The following table reports the distance to the site's neighbours and change in volume per atom of 8 cadmium-doped crystals. All values were computed at the r2SCAN+rVV10 level with the unnamed plane-wave code.

| crystal | crystal structure | defect | mean distance to neighbours (Å) | change in volume (%) |
|---|---|---|---|---|
| SrLiTiH6 | F-43m | Cd-doped, cell of 36 atoms | 1.952 | 2.7 |
| AlBN2 | Pmc2_1 | Cd-doped, cell of 32 atoms | 2.097 | 2.7 |
| CuBSe2 | I-42d | Cd-doped, cell of 40 atoms | 2.572 | 2.0 |
| ZnSe | zinc blende | Cd-doped, cell of 54 atoms | 2.595 | 0.9 |
| InAs | wurtzite | Cd-doped, cell of 36 atoms | 2.622 | -0.2 |
| GaCuTe2 | I-42d | Cd-doped, +1.6% biaxial strain in the (001) plane, cell of 32 atoms | 2.808 | 2.1 |
| CaAl2 | cubic Laves | Cd-doped, cell of 48 atoms | 2.861 | 0.5 |
| Li7Pb2 | Cmmm | Cd-doped, cell of 36 atoms | 3.061 | -0.3 |

Crystals with a larger distance to the site's neighbours tend to have a smaller change in volume per atom. An exception is Cd-doped GaCuTe2: its distance to the site's neighbours (2.808 Å) is larger than that of Cd-doped ZnSe (2.595 Å), yet its change in volume per atom (2.1 %) is larger than that of Cd-doped ZnSe (0.9 %).